Using MACE 0.3.16 with MACE-MPA-0, the lattice parameter c and elastic constant C33 were computed for 17 crystals of space group P4/m that contain oxygen. The table below summarises the results.

```
crystal     c (Å)  C33 (GPa)
Li2TaNbO6  3.9665      423.1
Na2TaNbO6  4.0051      405.5
Li2ZrWO6   4.0117      402.4
Li2TaAsO6  3.8775      381.3
TaNbAg2O6  4.0219      371.9
HfGe2SnO6  4.0896      339.6
Sr2HfNbO6  4.1403      337.5
Sr2HfTiO6  4.0909      328.6
Sr2ZrNbO6  4.1740      321.4
Li2BiSbO6  4.0690      311.2
Sr2HfSnO6  4.1669      304.5
Sr2ZrSnO6  4.2044      292.8
Sr2HfPbO6  4.2483      287.4
Li2VBiO6   4.0190      281.0
ZrNbPb2O6  4.1923      268.6
Sr2ZrPbO6  4.2868      267.9
Sr2NbSnO6  4.1558      254.5
```

No crystal in the table exceeded Li2TaNbO6 in elastic constant C33 (423.1 GPa), and none fell below Sr2NbSnO6 (254.5 GPa). A lower elastic constant C33 was usually found in the crystals whose lattice parameter c was larger. One exception was Sr2HfNbO6, whose lattice parameter c of 4.1403 Å was larger than the 4.0190 Å of Li2VBiO6, while its elastic constant C33, 337.5 GPa, was higher than that of Li2VBiO6, 281.0 GPa. A mean elastic constant C33 of 395.4 GPa was found for the 4 crystals that contain tantalum, against 307.5 GPa for the rest.